Density, volume per atom and formation energy of crystals that contain niobium

This table holds calculated density, volume per atom and formation energy for 12 crystals that contain niobium. The method is optB88-vdW, the program CP2K. The mean atomic mass needs no calculation beyond the formula.

| crystal | mean atomic mass (u) | density (g/cm³) | volume per atom (Å³) | formation energy (eV/atom) |
|---|---|---|---|---|
| TaNb (R-3m) | 137 | 12.09 | 18.809 | 0.148 |
| Zr5Nb (Pmmm) | 92 | 6.80 | 22.337 | 0.099 |
| TaNb3 (Fm-3m) | 115 | 10.56 | 18.069 | -0.002 |
| TiNbAl6 (C2/m) | 38 | 3.91 | 16.067 | -0.422 |
| ZrNb2RuSi4 (Pm) | 61 | 6.46 | 15.751 | -0.449 |
| Ta2NbMoC4 (R3m) | 75 | 11.29 | 11.005 | -0.528 |
| TaNb2C3 (Immm) | 67 | 9.92 | 11.240 | -0.700 |
| NbGaSe2S2 (Pm) | 64 | 4.53 | 23.506 | -0.737 |
| Nb2Pd3S8 (Pbam) | 59 | 4.77 | 20.404 | -0.868 |
| Zr3NbW2N6 (Cm) | 68 | 9.75 | 11.610 | -1.140 |
| NbWS4 (Cm) | 67 | 5.96 | 18.801 | -1.194 |
| TaNb2N3 (Immm) | 68 | 10.45 | 10.821 | -1.230 |

The mean atomic mass mostly rises with the density: a higher density tends to mean a higher mean atomic mass. One exception is TaNb2N3. Its density is higher than that of Zr5Nb, 10.45 g/cm³ against 6.80 g/cm³, but its mean atomic mass is lower, 68 u against 92 u. Zr5Nb has heavier atoms than TaNb2N3 and is still less dense. Each atom of Zr5Nb occupies 22.337 Å³, each atom of TaNb2N3 only 10.821 Å³, and this difference in volume decides the density. The 5 crystals that contain tantalum have a mean density of 10.86 g/cm³, the others one of 6.03 g/cm³. The calculations do not settle whether these crystals can be made, and some of them have never existed outside paper.